For 8 single layers, the band gap and ionisation energy were calculated with rev-vdW-DF2, using VASP 6.6.1. The results are gathered in the table below. These calculations start from structures that had been relaxed with r2SCAN, not with the method used for the values themselves.

| crystal | band gap (eV) | ionisation energy (eV) |
|---|---|---|
| Mg2Br3Cl | 3.47 | 6.844 |
| HfSeS | 0.88 | 6.046 |
| GeBiSbS4 | 0.62 | 5.852 |
| Hf4TeSe3S4 | 0.58 | 5.724 |
| GeBiSbSe4 | 0.61 | 5.619 |
| Hf2TeSeS2 | 0.48 | 5.558 |
| GeBiSbTe4 | 0.84 | 5.210 |
| Hf4Te3SeS4 | 0.19 | 5.208 |

Among the crystals in the table, Mg2Br3Cl has the largest band gap (3.47 eV), and Hf4Te3SeS4 has the smallest band gap (0.19 eV). If we compare the ionisation energy with the band gap, we see a general tendency for a higher ionisation energy to come with a larger band gap.

The tendency is not without exceptions. Compare Hf4TeSe3S4 with GeBiSbTe4: the ionisation energy of Hf4TeSe3S4, 5.724 eV, is higher than the 5.210 eV of GeBiSbTe4, and yet the band gap of Hf4TeSe3S4, 0.58 eV, is smaller than that of GeBiSbTe4, 0.84 eV. Among the crystals, 5 contain selenium. Their mean band gap is 0.55 eV, against 1.64 eV for the other crystals.